### Crystals that contain aluminium: calculated minimum direct gaps

We calculated the minimum direct gaps of 14 crystals that contain aluminium with rSCAN in VASP 6.6.1. The results are collected in the table below. The crystal structures were relaxed beforehand with a different method, r2SCAN. Unlike the other columns, the mean atomic mass is fixed by the formula and needs no calculation.

```
crystal     structure  mean atomic mass (u)  minimum direct gap (eV)
Al5InN6            Cm                    28                    3.185
Al3SbAsP         Imm2                    51                    1.522
InAlSb2          P3m1                    96                    0.798
AlGa2SbAs2      I-4m2                    73                    0.663
AlGaO3             Cm                    29                    4.088
SrZrAl2O6         R32                    33                    3.929
Ca2AlBiO6       Fm-3m                    41                    1.217
Sc2AlN3        I4/mmm                    26                    0.783
AlIn2Sb3        I-4m2                   104                    0.565
Al4SbAs3         Amm2                    57                    1.139
YScAlInN4          Cm                    41                    2.169
Al6SbAsP4        C222                    40                    1.482
AlGa3P4          P3m1                    45                    1.881
AlIn2SbP2        P3m1                    73                    0.566
```

- Crystals with a larger minimum direct gap mostly have a lower mean atomic mass. This is a tendency, not a strict rule.
- The tendency does not hold for AlGa3P4 and Sc2AlN3. For AlGa3P4, the minimum direct gap is 1.881 eV and the mean atomic mass is 45 u. For Sc2AlN3, they are 0.783 eV and 26 u. So AlGa3P4 has the larger minimum direct gap but the higher mean atomic mass.
- The largest minimum direct gap in the table belongs to AlGaO3 (4.088 eV), and the smallest to AlIn2Sb3 (0.565 eV).